### Computed densities of states near the Fermi level for crystals of space group P2/m

We calculated the densities of states near the Fermi level of 10 crystals of space group P2/m with PBE, running the calculations in VASP. The table gathers the results. The structures used here were relaxed beforehand with PBEsol, another method. One column needs no calculation at all: the mean atomic mass comes straight from the formula.

| crystal | mean atomic mass (u) | DOS within 0.2 eV of the Fermi level (states/eV per atom) |
|---|---|---|
| Al3Cu2Ru5 | 71.34 | 1.05 |
| ZrWTe2Se2 | 114.70 | 0.62 |
| NbMo | 94.43 | 0.61 |
| Ni2CuAuSn4 | 106.59 | 0.43 |
| TiTa2VC4 | 63.59 | 0.40 |
| AuBiTe4 | 152.72 | 0.38 |
| Ag3AuSn4 | 124.43 | 0.36 |
| ZnCu7 | 63.78 | 0.32 |
| TiTa2VB4 | 62.99 | 0.27 |
| AuBiSe4 | 120.31 | 0.17 |

Plotting density of states near the Fermi level against mean atomic mass for these crystals would give no clear trend. Of all the crystals listed, Al3Cu2Ru5 has the highest density of states near the Fermi level and AuBiSe4 the lowest density of states near the Fermi level, with 1.05 states/eV per atom and 0.17 states/eV per atom.